## Films with (110) faces: surface energy and mean nearest-neighbour distance

Using the unnamed code with r2SCAN+SOC, we computed the surface energy and mean nearest-neighbour distance of 10 films with (110) faces. The table gives the values.

```
crystal        crystal structure    film  surface energy (J/m²)  mean nearest-neighbour distance (Å)
TiRu2Si(110)             Heusler  14.7 Å                    2.7                                 2.55
TaMoN(110)                P4/nmm   8.7 Å                    2.6                                 2.15
VRu(110)               CsCl type   4.2 Å                    2.4                                 2.47
ZrHfC2(110)               P4/mmm   4.7 Å                    1.9                                 2.20
TaVC2(110)                P4/mmm   8.6 Å                    1.5                                 2.07
GaAlN2(110)               P4/mmm   8.3 Å                    1.3                                 2.04
InAs(110)              rock salt   8.0 Å                    0.5                                 2.71
SrGeF6(110)                Fm-3m   5.9 Å                    0.5                                 1.86
Ba3ZnN2O(110)             P4/mmm   8.6 Å                    0.4                                 2.27
ZnBeTe2(110)               I-42d  10.3 Å                    0.4                                 2.47
```

The largest mean nearest-neighbour distance in the table was found for InAs(110), at 2.71 Å. The smallest mean nearest-neighbour distance was that of SrGeF6(110), at 1.86 Å. Sorting the crystals by mean nearest-neighbour distance did not bring the surface energy into any clear order.